# Computed density and lattice parameter c for crystals of the CdI2 type

For 9 crystals of the CdI2 type, the density and lattice parameter c were calculated with PET-OMat-S, using UPET 0.3.1, and are collected in the table.

```
crystal  density (g/cm³)   c (Å)
LaGe2                6.4  4.3521
TaW2                18.1  2.8015
Pt2Rh               18.1  6.7808
Nb2Si                6.6  5.5797
NiTe2                7.6  5.2495
Al2Ru                5.7  6.2569
VTe2                 6.2  7.3164
In2Ni                8.1  6.6537
Ti2Co                5.8  6.2077
```

In these data, the density gives no clear indication of the lattice parameter c. Of the listed crystals, VTe2 has the largest lattice parameter c, at 7.3164 Å, and TaW2 the smallest, at 2.8015 Å.